# Band gap and electron affinity across sheets that contain sulfur, computed values

The table below lists the band gap and electron affinity of 10 sheets that contain sulfur, all calculated with HSE06@PBE in GPAW. We did not relax the structures with the same method. They had been relaxed with r2SCAN+D3(BJ) before these calculations.

```
crystal	form	band gap (eV)	electron affinity (eV)
ZrS2	3 layers	2.114	4.865
Hf3SeS5	3 layers	1.950	4.752
ZrHf2Se2S4	2 layers	1.723	4.733
Bi2Te2S	parallel, Te over S	1.034	4.400
SrBiS2F	2 layers	1.046	4.337
GeSnS4	2 layers	2.248	4.280
NbSeSBr2	2 layers	1.910	3.864
WMoSe2S2	5 layers	1.416	3.750
GaS	parallel, S over Ga	2.859	3.572
WS2	2 layers	1.948	3.541
```

Knowing the band gap of a crystal in this table tells you little about its electron affinity.